### Mean nearest-neighbour distance and surface energy across a set of films with (11-20) faces

The workflow computed mean nearest-neighbour distance and surface energy for 21 films with (11-20) faces. It used MACE-MPA-0+D3(BJ) as the method and MACE 0.3.16 as the program. The results are collected in the following table.

\begin{tabular}{lrrrr}
\hline
crystal & crystal structure & film & mean nearest-neighbour distance (Å) & surface energy (J/m²) \\
\hline
HgCdSe2(11-20) & P3m1 & 8.8 Å & 2.628 & 0.33 \\
CdHgSeS(11-20) & P3m1 & 8.6 Å & 2.559 & 0.34 \\
ZnTe(11-20) & wurtzite & 8.7 Å & 2.616 & 0.36 \\
Cd3Hg2SeS4(11-20) & R3m & 4.2 Å & 2.502 & 0.37 \\
MgTe(11-20) & wurtzite & 16.0 Å & 2.754 & 0.46 \\
MgCdSeS(11-20) & P3m1 & 4.2 Å & 2.439 & 0.49 \\
MgCdSe2(11-20) & R3m & 6.4 Å & 2.552 & 0.56 \\
In2AsP(11-20) & R3m & 4.3 Å & 2.536 & 0.63 \\
ZnS(11-20) & R3m & 7.7 Å & 2.287 & 0.68 \\
Al2TeC(11-20) & R3m & 3.6 Å & 2.071 & 0.69 \\
Al3P2N(11-20) & P3m1 & 3.6 Å & 2.076 & 0.74 \\
Al5As3P2(11-20) & R3m & 4.0 Å & 2.363 & 0.89 \\
InCuO2(11-20) & R-3m & 6.7 Å & 1.916 & 1.10 \\
InN(11-20) & wurtzite & 3.5 Å & 2.082 & 1.31 \\
Gd2SeO2(11-20) & P-3m1 & 3.9 Å & 2.307 & 1.33 \\
MgPbO3(11-20) & R3c & 8.1 Å & 2.068 & 1.36 \\
ScGaN2(11-20) & P3m1 & 10.2 Å & 1.945 & 1.61 \\
ScInO3(11-20) & R3c & 10.8 Å & 2.064 & 1.66 \\
GaInN2(11-20) & R-3m & 6.3 Å & 2.010 & 1.69 \\
GaAlN2(11-20) & P3m1 & 6.3 Å & 1.853 & 2.20 \\
TiSiC2(11-20) & P3m1 & 8.1 Å & 1.856 & 2.40 \\
\hline
\end{tabular}

As a rule, the surface energy is lower in crystals whose mean nearest-neighbour distance is larger. The tendency does not hold for every pair. For Gd2SeO2(11-20), the mean nearest-neighbour distance is larger than for Al2TeC(11-20) (2.307 Å and 2.071 Å), but the surface energy is higher (1.33 J/m² and 0.69 J/m²).